# Computed volume per atom, density and formation energy for a set of crystals of space group P6_3/mmc that contain chromium

The following table lists 16 crystals of space group P6_3/mmc that contain chromium together with their volume per atom, density and formation energy, values that were obtained from PBEsol calculations carried out in VASP 6.6.1. It should be kept in mind that the mean atomic mass is determined by the formula and is not an outcome of the calculations.

```
crystal   volume per atom (Å³)  density (g/cm³)  mean atomic mass (u)  formation energy (eV/atom)
Ti3CrC2                 11.757            5.170                 36.60                     -0.4907
CrBeN2                   7.005            5.275                 22.26                     -0.8014
Cr2AlSi                 12.297            5.370                 39.76                     -0.0143
Ti4CrN3                 10.763            5.506                 35.69                     -1.4004
TiCrN2                   8.928            5.946                 31.97                     -1.1089
TiCr2                   12.962            6.485                 50.62                     -0.0975
Cr2AlGe                 12.973            6.515                 50.90                      0.1490
LaCrGe3                 18.366            7.392                 81.76                     -0.5101
SmCrGe3                 17.768            7.855                 84.05                     -0.4509
Cr3Ge                   11.827            8.024                 57.15                      0.0149
CrFeGe                  12.378            8.070                 60.16                      0.0567
NbCr2                   13.499            8.074                 65.63                     -0.0187
GdCrGe3                 17.546            8.085                 85.43                     -0.4503
CrMoN2                   8.823            8.279                 43.99                     -0.6469
Nb2CrCo3                12.463            9.207                 69.10                     -0.2026
Ta3CrC2                 12.499           13.703                103.14                     -0.3265
```

The volume per atom and the mean atomic mass broadly move together in this set, so that crystals with a larger volume per atom mostly show a higher mean atomic mass as well. An exception can be seen in TiCr2 compared with CrFeGe, since TiCr2 has a larger volume per atom (12.962 Å³ as opposed to 12.378 Å³) but a lower mean atomic mass (50.62 u as opposed to 60.16 u). Within this set, LaCrGe3 has the largest volume per atom, at 18.366 Å³, whereas CrBeN2 has the smallest volume per atom, at 7.005 Å³. For the 4 crystals that contain nitrogen, the volume per atom averages 8.880 Å³, whereas for the remaining crystals it averages 13.861 Å³. Although the volume per atom of Cr2AlSi (12.297 Å³) is almost identical to that of Ta3CrC2 (12.499 Å³), the two differ markedly in mean atomic mass, with 39.76 u against 103.14 u.